We report calculated density and volume per atom for 13 crystals of space group P6/mmm. Calculations used PBE in the unnamed plane-wave code.

```
crystal   density (g/cm³)  volume per atom (Å³)
Pt3C2                14.7                 13.76
TlCo2                11.7                 15.28
TaNb2N3               9.2                 12.23
Pd2F                  8.7                 14.69
FeGe                  7.6                 14.10
Zr2NbN3               6.8                 12.97
MgCd3Se4              6.0                 23.39
Zr3MoGe               5.3                 27.68
Ca2PbSe3              4.7                 30.63
Sc4Ta                 3.9                 30.36
GaSe5                 3.1                 41.20
MgSc2C2               2.7                 16.89
Mg2O5                 1.8                 17.00
```

Among the listed crystals, density is highest for Pt3C2 (14.7 g/cm³) and lowest for Mg2O5 (1.8 g/cm³). A higher density is mostly accompanied by a smaller volume per atom. For TlCo2 and Zr2NbN3 the trend does not hold: TlCo2 has the higher density (11.7 g/cm³, 6.8 g/cm³ for Zr2NbN3), and its volume per atom of 15.28 Å³ is larger than the 12.97 Å³ of Zr2NbN3. The higher density of TlCo2, despite its larger volume per atom, results from its heavier atoms: the mean atomic mass is 107.4 u for TlCo2 against 52.9 u for Zr2NbN3. Since density is mean atomic mass divided by volume per atom, this accounts for the difference.